Calculated bulk modulus, mean nearest-neighbour distance and band gap of crystals that contain magnesium

Here you will find 12 crystals that contain magnesium, each with its bulk modulus, mean nearest-neighbour distance and band gap. None of these values are measured. They come from PBEsol calculations run in VASP.

| crystal | bulk modulus (GPa) | mean nearest-neighbour distance (Å) | band gap (eV) |
|---|---|---|---|
| MgTa2O6 (C2/m) | 118.4 | 1.888 | 4.4 |
| Mg6WSeO12 (R-3) | 143.0 | 1.909 | 2.8 |
| MgAl4HgO8 (F-43m) | 186.4 | 1.950 | 2.4 |
| MgZnS2 (R3m) | 67.1 | 2.352 | 2.4 |
| MgZn5Se6 (Pmm2) | 62.2 | 2.451 | 1.4 |
| Mg2HgSe2S (I-4m2) | 51.6 | 2.532 | 1.0 |
| Mg2ZnAl3Sb3Te3 (Cm) | 46.4 | 2.674 | 1.4 |
| Mg3Zn2CdTe6 (P31m) | 41.1 | 2.697 | 1.3 |
| MgZn3 (P6_3/mmc) | 69.7 | 2.709 | 0.0 |
| CaMgSe2 (P4/mmm) | 57.1 | 2.843 | 1.3 |
| Ca2MgCd3Sb4 (Cm) | 44.6 | 2.923 | 0.3 |
| Lu2MgIn (Heusler) | 60.7 | 3.145 | 0.0 |

As a rule, the bulk modulus is lower where the mean nearest-neighbour distance is larger. This is a tendency, not a strict law. Compare Lu2MgIn with Mg3Zn2CdTe6. Although Lu2MgIn has the larger mean nearest-neighbour distance (3.145 Å, against 2.697 Å), its bulk modulus of 60.7 GPa is higher than the 41.1 GPa of Mg3Zn2CdTe6.

Likewise, the mean nearest-neighbour distance of MgZn3 (2.709 Å) is larger than the mean nearest-neighbour distance of Mg2HgSe2S (2.532 Å), whereas the bulk modulus of MgZn3 (69.7 GPa) is higher than that of Mg2HgSe2S (51.6 GPa). Of the crystals listed, MgAl4HgO8 has the highest bulk modulus (186.4 GPa) and Mg3Zn2CdTe6 the lowest (41.1 GPa).